# Calculated surface energy, net spin moment per atom and mean nearest-neighbour distance for films that contain calcium

For 6 films that contain calcium I give here the surface energy, net spin moment per atom and mean nearest-neighbour distance. The values come from my own calculations with PBEsol, run in VASP.

| crystal | crystal structure | film | surface energy (J/m²) | net moment per atom (μB) | mean nearest-neighbour distance (Å) |
|---|---|---|---|---|---|
| CaMnZn2(100) | P4/nmm | 4.0 Å | 0.8 | 0.82 | 2.670 |
| CaMn2Sb2(11-20) | P-3m1 | 6.3 Å | 0.7 | 1.21 | 2.630 |
| CaCo2As2(101) | I4/mmm | 11.0 Å | 1.2 | 0.06 | 2.382 |
| CaMn2P2(11-20) | P-3m1 | 5.6 Å | 1.4 | 0.87 | 2.338 |
| CaCoNiAs2(100) | I-4m2 | 4.0 Å | 1.0 | 0.00 | 2.328 |
| CaCo2P2(100) | I4/mmm | 5.7 Å | 1.6 | 0.00 | 2.280 |

Compare CaMn2P2(11-20) and CaCoNiAs2(100): similar mean nearest-neighbour distance, 2.338 Å and 2.328 Å, but distinctly different net spin moment per atom, 0.87 μB and 0.00 μB. I see a general tendency for the net spin moment per atom to be larger in crystals whose mean nearest-neighbour distance is larger. The tendency does not hold for CaMnZn2(100) and CaMn2Sb2(11-20): with 2.670 Å the mean nearest-neighbour distance of CaMnZn2(100) is larger than the 2.630 Å of CaMn2Sb2(11-20), while the net spin moment per atom of CaMnZn2(100), 0.82 μB, is smaller than that of CaMn2Sb2(11-20), 1.21 μB.